## The band gaps of crystals of two elements

Using VASP 6.6.1 at the DD-r2SCANH level, we have calculated the band gaps of 13 crystals of two elements, and the table below sets them side by side. The crystal structures used here had been relaxed beforehand with r2SCAN+D3(BJ). The mean atomic mass listed in the table follows from the formula of each crystal and does not depend on the calculations.

| crystal | structure | mean atomic mass (u) | band gap (eV) |
|---|---|---|---|
| H4C5 | P2_1/c | 7.1 | 5.153 |
| C5F4 | P2_1/c | 15.1 | 5.875 |
| BS | R-3m | 21.4 | 3.192 |
| C5Cl4 | P2_1/c | 22.4 | 4.177 |
| C5Br4 | P2_1/c | 42.2 | 3.713 |
| BSe | R-3m | 44.9 | 2.852 |
| SnS2 | P6_3mc | 60.9 | 2.361 |
| BTe | R-3m | 69.2 | 2.132 |
| InS | R3m | 73.4 | 2.062 |
| PtO2 | CdI2 type | 75.7 | 2.590 |
| HfS2 | CdI2 type | 80.9 | 2.100 |
| WS2 | P6_3/mmc | 82.7 | 1.507 |
| InSe | R3m | 96.9 | 1.427 |

Of the crystals in the table, C5F4 has the largest band gap, 5.875 eV, and InSe the smallest, 1.427 eV. On the whole, crystals with a larger band gap tend to have a lower mean atomic mass, although the trend is not without exceptions. PtO2 is one case that doesn't fit. Its band gap of 2.590 eV is larger than the 2.132 eV of BTe. Its mean atomic mass of 75.7 u is higher than the 69.2 u of BTe.